Calculations with PBE in the unnamed code supply the density and volume per atom of 13 crystals that contain potassium, and the table collects the results. The mean atomic mass given in the table is not a result of the calculations but follows directly from the chemical formula.

| crystal | structure | density (g/cm³) | volume per atom (Å³) | mean atomic mass (u) |
|---|---|---|---|---|
| KSr3Mg | P6/mmm | 1.5 | 72.8 | 65 |
| K3Cl2 | R-3c | 1.5 | 41.3 | 38 |
| KAlAs3 | P6_3/mmc | 4.0 | 23.9 | 58 |
| KBe4I | P6/mmm | 2.8 | 20.3 | 34 |
| KOs4C4 | P-3m1 | 8.9 | 17.6 | 94 |
| KBeCl3 | P4/mbm | 2.5 | 20.6 | 31 |
| KZn | CsCl type | 2.3 | 37.3 | 52 |
| KCl | P4/mmm | 2.2 | 28.3 | 37 |
| K2H | I4/mcm | 1.3 | 34.2 | 26 |
| KBr | P6_3/mmc | 2.1 | 46.3 | 60 |
| KTi2 | fluorite | 2.8 | 27.1 | 45 |
| K4Sn | Im-3m | 1.5 | 60.8 | 55 |
| K2Be | I4/mmm | 1.1 | 44.3 | 29 |

As a tendency, the crystals whose volume per atom is larger show a lower density, even if a few do not fit. Compare KBr with K2H: KBr has the larger volume per atom, 46.3 Å³ against 34.2 Å³, while its density of 2.1 g/cm³ is higher than the 1.3 g/cm³ of K2H. At first sight one might expect KBr to be less dense than K2H, because each of its atoms occupies more volume. Its atoms, however, are heavier on average, 60 u compared with 26 u, and because density is mean atomic mass over volume per atom, this is enough to make KBr the denser crystal.